# Table of Fermi velocity and density of states near the Fermi level for crystals that contain nickel

Calculations with PBE in FLEUR MaX-R8.1 give the Fermi velocity and density of states near the Fermi level of the 14 crystals that contain nickel listed below. The structures used here come from an earlier relaxation with PBEsol. The column of mean atomic masses is derived from the formulas rather than computed.

| crystal | mean Fermi velocity (×10⁵ m/s) | mean atomic mass (u) | DOS within 0.2 eV of the Fermi level (states/eV per atom) |
|---|---|---|---|
| CrNi3 (P-6m2) | 2.139 | 57.0 | 1.59 |
| NiReGe (half-Heusler) | 1.885 | 105.8 | 1.37 |
| MnFeCoNi (Pmmm) | 2.606 | 57.1 | 1.34 |
| CoNiCuPt (Pmmm) | 2.448 | 94.1 | 1.26 |
| NiMo (R-3m) | 4.186 | 77.3 | 1.22 |
| CoNiCu (Imm2) | 2.381 | 60.4 | 1.15 |
| AlNiRu2 (Heusler) | 2.741 | 72.0 | 1.12 |
| FeCoNi2 (R-3m) | 3.086 | 58.0 | 1.04 |
| Ni2CuMo (Heusler) | 2.046 | 69.2 | 1.04 |
| TiNi2Au (Heusler) | 3.136 | 90.6 | 1.01 |
| MnNi2Ge (Heusler) | 4.017 | 61.2 | 0.67 |
| NbCoNiIr (Pmmm) | 2.978 | 100.7 | 0.62 |
| Zr2NiPt (Amm2) | 3.474 | 109.1 | 0.60 |
| Al2Ni (CdI2 type) | 6.311 | 37.6 | 0.39 |

As a rule, though not without exceptions, a higher Fermi velocity goes with a lower density of states near the Fermi level in this table. NiMo and NbCoNiIr go against the tendency. With 4.186 ×10⁵ m/s against 2.978 ×10⁵ m/s, the Fermi velocity of NiMo is higher, while its density of states near the Fermi level, 1.22 states/eV per atom, is higher than that of NbCoNiIr, 0.62 states/eV per atom. CrNi3 has the highest density of states near the Fermi level in the table, 1.59 states/eV per atom, and Al2Ni has the lowest, at 0.39 states/eV per atom.